**Computed band gap, bulk modulus and mean nearest-neighbour distance of crystals that contain selenium**

For 7 crystals that contain selenium, the band gap, bulk modulus and mean nearest-neighbour distance given below were calculated with PBE using VASP.

```
crystal               band gap (eV)  bulk modulus (GPa)  mean nearest-neighbour distance (Å)
AlAgSeS (I2_12_12_1)            1.5                  57                                2.393
Zn2Hg2TeSe2S (R3m)              0.0                  46                                2.537
Cs2Cd3SeN2 (P6/mmm)             0.0                  21                                2.651
Cd4TeSeS2 (P3m1)                0.0                  45                                2.633
Cd2HgTe2Se (I-4m2)              0.0                  38                                2.790
ZnCd3Te2Se2 (Fmm2)              0.5                  42                                2.631
Rb8SeS3 (Pm-3m)                 1.9                  15                                3.414
```

The mean nearest-neighbour distance is largest for Rb8SeS3, with 3.414 Å, and smallest for AlAgSeS, with 2.393 Å. On the whole, the bulk modulus falls as the mean nearest-neighbour distance rises, though the trend admits exceptions.

Cd4TeSeS2 has a larger mean nearest-neighbour distance than ZnCd3Te2Se2 (2.633 Å against 2.631 Å), yet its bulk modulus is higher, at 45 GPa against 42 GPa. Although their mean nearest-neighbour distance is almost equal (2.651 Å for Cs2Cd3SeN2, 2.631 Å for ZnCd3Te2Se2), the two crystals differ markedly in bulk modulus, with 21 GPa and 42 GPa.